Calculations with r2SCAN in the unnamed code give the change in volume per atom and gap between filled and empty levels of the 7 point defects in crystals that contain chlorine listed here.

| crystal | crystal structure | defect | change in volume (%) | gap between filled and empty levels (eV) |
|---|---|---|---|---|
| LaClO | P4/nmm | I-doped, cell of 48 atoms | 1.8 | 4.4 |
| KSn2Cl5 | I4/mcm | Cs-doped, cell of 32 atoms | 3.2 | 3.2 |
| Li6BrClO2 | P4/mmm | Mn-doped, cell of 30 atoms | 3.8 | 1.0 |
| AcCl3 | P6_3/m | 25% Sr | −0.4 | 0.0 |
| Cs2TeCl6 | Fm-3m | Bi-doped, cell of 36 atoms | −0.2 | 0.0 |
| La5Pb3Cl | P6_3/mcm | Si-doped, cell of 36 atoms | −1.2 | 0.0 |
| Ag3Br2Cl | P-3m1 | Mg-doped, cell of 24 atoms | 0.6 | 0.0 |

There is a tendency for a larger change in volume per atom to go with a larger gap between filled and empty levels. One counterexample is Mn-doped Li6BrClO2, whose change in volume per atom of 3.8 % is larger than that of I-doped LaClO (1.8 %), although its gap between filled and empty levels, 1.0 eV, is smaller than the 4.4 eV of I-doped LaClO. The largest change in volume per atom in the table belongs to Mn-doped Li6BrClO2 (3.8 %), the smallest to Si-doped La5Pb3Cl (−1.2 %).